For 8 crystals of space group P2_1 that contain oxygen, the longitudinal speed of sound, lattice parameter a, Poisson's ratio and maximum zone-centre phonon frequency without LO shift were computed with PBEsol using the unnamed code, and the results are given in the table.

| crystal | longitudinal speed of sound (km/s) | a (Å) | Poisson's ratio | max. phonon at Γ, no LO shift (cm⁻¹) |
|---|---|---|---|---|
| ScNbO4 | 7.87 | 5.0052 | 0.2975 | 784.98 |
| LuTaO4 | 5.46 | 5.0907 | 0.2814 | 787.71 |
| SiGeO4 | 4.21 | 4.9935 | -0.0715 | 1136.43 |
| NbAlO4 | 8.44 | 4.8900 | 0.2901 | 821.32 |
| ScTaO4 | 6.71 | 4.9936 | 0.2893 | 811.19 |
| YTaO4 | 5.98 | 5.1336 | 0.2774 | 782.28 |
| YNbO4 | 6.61 | 5.1630 | 0.2729 | 756.21 |
| LuNbO4 | 5.92 | 5.1133 | 0.2842 | 761.64 |

A higher maximum zone-centre phonon frequency without LO shift tends to go with a smaller lattice parameter a, although the relation is not strict. Compared with ScNbO4, LuTaO4 has a higher maximum zone-centre phonon frequency without LO shift (787.71 cm⁻¹ versus 784.98 cm⁻¹) but a larger lattice parameter a (5.0907 Å versus 5.0052 Å), contrary to the general pattern. Of the crystals listed, SiGeO4 has the highest maximum zone-centre phonon frequency without LO shift, at 1136.43 cm⁻¹, and YNbO4 has the lowest, at 756.21 cm⁻¹.